Values of density, maximum zone-centre phonon frequency without LO shift and formation energy in a set of crystals of four elements

The table lists the density, maximum zone-centre phonon frequency without LO shift and formation energy of 10 crystals of four elements, calculated with SevenNet-0 in SevenNet.

| crystal | structure | density (g/cm³) | max. phonon at Γ, no LO shift (cm⁻¹) | formation energy (eV/atom) |
|---|---|---|---|---|
| NiCu5AgPt | Pmm2 | 10.9 | 234.9 | 0.00 |
| ZrTiPb2O6 | Amm2 | 7.5 | 679.3 | -2.40 |
| Sr2HfTiO6 | I4/m | 6.3 | 793.0 | -3.30 |
| FeCoNiRe | Pmmm | 12.8 | 230.6 | -0.01 |
| FeCo3Ni3Pd | P-4m2 | 9.3 | 253.3 | 0.05 |
| Al3AuAs2Se2 | P-4m2 | 5.0 | 333.8 | -0.48 |
| BaSr2Ti3O9 | P-3m1 | 5.3 | 756.0 | -3.16 |
| Mn6GaPbC2 | P4/mmm | 8.7 | 580.1 | 0.00 |
| Ga5Sb2As2P | R3m | 5.0 | 337.5 | -0.25 |
| Hf2Ti2VN5 | R3m | 9.2 | 537.7 | -1.59 |

Of all entries, FeCo3Ni3Pd has the highest formation energy, at 0.05 eV/atom, and Sr2HfTiO6 the lowest formation energy, at -3.30 eV/atom. Across the table, a higher maximum zone-centre phonon frequency without LO shift generally occurs with a lower formation energy. Mn6GaPbC2 runs against this trend: its maximum zone-centre phonon frequency without LO shift is higher than that of Al3AuAs2Se2 (580.1 cm⁻¹ against 333.8 cm⁻¹), yet its formation energy is higher (0.00 eV/atom against -0.48 eV/atom). A further departure occurs for FeCo3Ni3Pd and FeCoNiRe: although FeCo3Ni3Pd has a higher maximum zone-centre phonon frequency without LO shift (253.3 cm⁻¹ versus 230.6 cm⁻¹), its formation energy (0.05 eV/atom) is higher than that of FeCoNiRe (-0.01 eV/atom). The 3 crystals that contain oxygen have a mean formation energy of -2.95 eV/atom, the others one of -0.33 eV/atom.

Such calculations leave open whether all of these crystals can be made. Several are so far only on paper.